The table lists the calculated density of states near the Fermi level and lattice parameter a of 11 crystals of space group P-3m1 that contain ruthenium. All values were obtained with PBEsol in Quantum ESPRESSO.

| crystal | DOS within 0.2 eV of the Fermi level (states/eV per atom) | a (Å) |
|---|---|---|
| Co2RuSi6 | 0.3 | 3.7704 |
| NiRu2 | 1.4 | 2.6295 |
| RuMo | 0.9 | 2.7331 |
| RuMoN2 | 0.8 | 2.8565 |
| ZrRu2N3 | 0.6 | 3.2409 |
| RhRu | 1.0 | 2.6927 |
| IrRu | 0.8 | 2.7088 |
| Ti2RuC2N | 0.6 | 3.0784 |
| NiRu | 1.4 | 2.6322 |
| Co2NiRu3 | 1.3 | 4.0666 |
| Al3NiRu2 | 0.2 | 4.1596 |

As a tendency, the crystals with the higher densities of states near the Fermi level have the smaller lattice parameters a. Compared with RuMoN2, Co2NiRu3 has a higher density of states near the Fermi level (1.3 states/eV per atom against 0.8 states/eV per atom) but a lattice parameter a that is larger (4.0666 Å against 2.8565 Å). This pair runs against the tendency. The 4 crystals that contain nickel have a mean density of states near the Fermi level of 1.1 states/eV per atom, the others a mean of 0.7 states/eV per atom.